# Calculated change in volume per atom and distance to the site's neighbours of point defects in crystals that contain gallium

The following table summarizes the change in volume per atom and distance to the site's neighbours of 11 point defects in crystals that contain gallium, as calculated with VASP 6.6.1 at the PBEsol level.

```
crystal     crystal structure                      defect  change in volume (%)  mean distance to neighbours (Å)
Al2GaN3                P6_3mc                    12.5% Si                   0.0                           1.7766
Al2Ga2InN5                 Cm                       10% C                   1.5                           1.9817
GaIn2N3                    Cm                    16.7% Pb                   3.0                           2.2332
Sc2GaN3                  Immm   S-doped, cell of 30 atoms                   3.9                           2.4335
AlGa2P3                 I-4m2                      10% Mg                   1.2                           2.4825
GaIn3P4                  Amm2                    8.33% Sn                   0.7                           2.5425
AlGa2As2P                  Pm  Te-doped, cell of 24 atoms                   3.7                           2.6983
AlGaIn2Sb4              P-4m2                    6.25% Sn                   0.0                           2.7218
AlGaSbAs                   Pm                    12.5% Sn                   1.9                           2.7511
Ga3InAs3P                  Pm  Te-doped, cell of 32 atoms                   2.4                           2.7637
GaInSb2                 P-4m2  Cd-doped, cell of 32 atoms                   0.7                           2.7753
```

The distance to the site's neighbours ranges from 1.7766 Å for Al2GaN3 with 12.5% Si to 2.7753 Å for Cd-doped GaInSb2. The change in volume per atom does not vary in any systematic way with the distance to the site's neighbours for these crystals. For the 4 crystals that contain nitrogen, the distance to the site's neighbours averages 2.1063 Å, against 2.6765 Å for all other entries.